Listed below are the maximum atomic spin moment, band gap and surface energy of 6 films that contain oxygen. The values were calculated with the unnamed code at the LDA level.

```
crystal,crystal structure,film,max. spin moment of an atom (μB),band gap (eV),surface energy (J/m²)
MnO2(100),Pnma,18.1 Å,2.356,0.0,1.37
MnMoO4(001),P2/c,7.1 Å,2.844,0.0,1.53
TiVO4(010),Cmmm,12.9 Å,0.797,0.0,0.63
CdNiO2(11-20),P3m1,8.1 Å,1.400,0.0,0.67
TiAlO3(11-20),R3c,4.9 Å,0.733,0.0,1.67
NaFeO2(11-20),R-3m,7.1 Å,2.731,0.0,1.46
```

A clear connection between maximum atomic spin moment and surface energy cannot be established from these data.